Fermi velocities of crystals of the Cu3Au type

Listed here are 13 crystals of the Cu3Au type with their Fermi velocities. The values come from calculations with LDA+SOC, run in Elk. The geometries used here come from an earlier relaxation with PBEsol. Being fixed by the formula, the mean atomic mass is listed for reference and was not calculated.

| crystal | mean Fermi velocity (×10⁵ m/s) | mean atomic mass (u) |
|---|---|---|
| Ni3Si | 1.483 | 51.04 |
| TiZn3 | 3.611 | 61.00 |
| Ni3Ge | 1.425 | 62.18 |
| MnZn3 | 4.071 | 62.77 |
| NbZn3 | 5.531 | 72.26 |
| Ni3Sn | 1.479 | 73.70 |
| LaPd3 | 7.387 | 114.54 |
| ZrIr3 | 4.986 | 166.97 |
| NbIr3 | 5.795 | 167.39 |
| YTl3 | 6.063 | 175.51 |
| LaTl3 | 4.977 | 188.01 |
| TaIr3 | 5.776 | 189.40 |
| LuTl3 | 6.541 | 197.03 |

Crystals with a higher Fermi velocity tend to have a higher mean atomic mass as well. Against the trend, LaPd3 combines a higher Fermi velocity than LaTl3 (7.387 ×10⁵ m/s versus 4.977 ×10⁵ m/s) with a lower mean atomic mass (114.54 u versus 188.01 u). Of the crystals listed, LaPd3 has the highest Fermi velocity, 7.387 ×10⁵ m/s, and Ni3Ge the lowest, 1.425 ×10⁵ m/s. Among the 3 crystals that contain nickel, the Fermi velocity averages 1.462 ×10⁵ m/s. The remaining crystals average 5.474 ×10⁵ m/s. Down one group of the periodic table, with only one element changed, the Fermi velocity does not change in one direction: Ni3Si 1.483 ×10⁵ m/s, Ni3Ge 1.425 ×10⁵ m/s, Ni3Sn 1.479 ×10⁵ m/s.